### Table of densities of states near the Fermi level for crystals that contain palladium

The densities of states near the Fermi level given here for 8 crystals that contain palladium come from SCAN+rVV10 calculations in VASP 6.6.1. Geometries come from a prior relaxation with r2SCAN. The formula, not the calculation, gives the mean atomic mass.

| crystal | structure | mean atomic mass (u) | DOS within 0.2 eV of the Fermi level (states/eV per atom) |
|---|---|---|---|
| ZnPdO2 | R-3m | 50.9 | 0.65 |
| Al2Ni5Pd | I4/mmm | 56.7 | 0.55 |
| TiPd2 | Immm | 86.9 | 0.48 |
| YPd2Ge2 | I4/mmm | 89.4 | 0.50 |
| NbPd2 | Immm | 101.9 | 0.60 |
| Pd2Mo | Immm | 102.9 | 0.65 |
| In3Pd2 | P-3m1 | 111.5 | 0.27 |
| TaPd2 | Immm | 131.3 | 0.55 |

The density of states near the Fermi level and the mean atomic mass show no clear relation in this table.